For 10 crystals that contain chlorine I ran r2SCAN+D4 calculations in the unnamed plane-wave code to get the mean nearest-neighbour distance and formation energy. The values are in the table.

| crystal | structure | mean nearest-neighbour distance (Å) | formation energy (eV/atom) |
|---|---|---|---|
| CdCl2 | R-3m | 2.6415 | −1.418 |
| Bi2SCl2O | P-4m2 | 2.7676 | −0.930 |
| InCuCl4 | P2/m | 2.5140 | −1.105 |
| Cd2PCl | R3m | 2.5301 | −0.497 |
| Rb4Br3Cl | Im-3m | 3.5213 | −2.128 |
| HgH4C3NCl2 | P-1 | 1.4824 | −0.314 |
| RbLiBrCl | R3m | 2.8888 | −2.003 |
| AlCl3 | C2/m | 2.3225 | −1.835 |
| K4Br3Cl | Im-3m | 3.3874 | −2.097 |
| Cs4Br3Cl | Im-3m | 3.6914 | −2.192 |

The formation energy and the mean nearest-neighbour distance tend to move in opposite directions in this table, although a few rows break the pattern. I note Bi2SCl2O as an exception. Against AlCl3, it has the higher formation energy (−0.930 eV/atom against −1.835 eV/atom), while its mean nearest-neighbour distance is larger (2.7676 Å against 2.3225 Å). HgH4C3NCl2 has the highest formation energy in the table (−0.314 eV/atom), and Cs4Br3Cl has the lowest formation energy (−2.192 eV/atom). Replacing one element by the next in its group, K4Br3Cl −2.097 eV/atom, Rb4Br3Cl −2.128 eV/atom, Cs4Br3Cl −2.192 eV/atom, lowers the formation energy each time. Averaged over the 4 crystals that contain bromine, the formation energy is −2.105 eV/atom. For the rest it is −1.016 eV/atom.